**Densities of states near the Fermi level of crystals that contain sulfur**

The following table contains calculated densities of states near the Fermi level for 15 crystals that contain sulfur. The calculations used WC as implemented in FLEUR MaX-R8.1. Before these calculations, the structures had been relaxed with PBE+D3(BJ). The column of mean atomic mass depends only on the formula of each crystal, not on the calculations.

| crystal | mean atomic mass (u) | DOS within 0.2 eV of the Fermi level (states/eV per atom) |
|---|---|---|
| TaWSeS3 (P3m1) | 89.99 | 0.43 |
| ReWSeS3 (P3m1) | 90.87 | 0.41 |
| TiPtSe2S2 (P-3m1) | 77.50 | 0.24 |
| WMoS4 (P2/m) | 68.01 | 0.34 |
| ReSeS (R3m) | 99.08 | 0.67 |
| TiSnS4 (P2/m) | 49.14 | 0.18 |
| TaSnSe2S2 (P2/m) | 86.95 | 0.39 |
| PtTeS (R3m) | 118.25 | 0.61 |
| TaS2 (P6_3/mmc) | 81.69 | 0.75 |
| GeSeS (P3m1) | 61.22 | 0.22 |
| NbMoS4 (P2/m) | 52.85 | 0.51 |
| NbS2 (P6_3/mmc) | 52.34 | 0.85 |
| HgPbSeS (P-6m2) | 129.71 | 0.20 |
| NbSeS (P6_3mc) | 67.98 | 0.91 |
| HfSnS4 (C2/m) | 70.91 | 0.09 |

The density of states near the Fermi level does not vary in any consistent way with the mean atomic mass among these crystals. The mean density of states near the Fermi level is 0.76 states/eV per atom for the 3 crystals that contain niobium and 0.38 states/eV per atom for the rest.